Listed here are 10 crystals of space group P1 together with their volume per atom and density, which were obtained from PBE calculations in Quantum ESPRESSO. The mean atomic mass is not a calculated result but follows directly from the chemical formula.

```json
[
  {"crystal": "CsCrAsPTe7", "volume per atom (Å³)": 41.06, "density (g/cm³)": 4.353, "mean atomic mass (u)": 107.6},
  {"crystal": "Rb", "volume per atom (Å³)": 91.07, "density (g/cm³)": 1.558, "mean atomic mass (u)": 85.5},
  {"crystal": "LiAuS2", "volume per atom (Å³)": 20.31, "density (g/cm³)": 5.477, "mean atomic mass (u)": 67.0},
  {"crystal": "WO3", "volume per atom (Å³)": 16.17, "density (g/cm³)": 5.952, "mean atomic mass (u)": 58.0},
  {"crystal": "Ga6AsP4N", "volume per atom (Å³)": 19.48, "density (g/cm³)": 4.482, "mean atomic mass (u)": 52.6},
  {"crystal": "Al7Sb3AsP3", "volume per atom (Å³)": 24.79, "density (g/cm³)": 3.454, "mean atomic mass (u)": 51.6},
  {"crystal": "KLi2AuO2", "volume per atom (Å³)": 16.00, "density (g/cm³)": 4.878, "mean atomic mass (u)": 47.0},
  {"crystal": "MgSiGeSnN4", "volume per atom (Å³)": 12.95, "density (g/cm³)": 4.804, "mean atomic mass (u)": 37.5},
  {"crystal": "Si2GeSnO8", "volume per atom (Å³)": 16.31, "density (g/cm³)": 3.187, "mean atomic mass (u)": 31.3},
  {"crystal": "Si3GeN4O2", "volume per atom (Å³)": 12.65, "density (g/cm³)": 3.214, "mean atomic mass (u)": 24.5}
]
```

Of all entries, Si3GeN4O2 has the smallest volume per atom at 12.65 Å³, whereas Rb reaches 91.07 Å³, the largest volume per atom listed. There is a general tendency for the volume per atom to be larger where the mean atomic mass is higher. Compared with Al7Sb3AsP3, WO3 has a higher mean atomic mass (58.0 u vs. 51.6 u) and still a smaller volume per atom (16.17 Å³ vs. 24.79 Å³), contrary to the trend.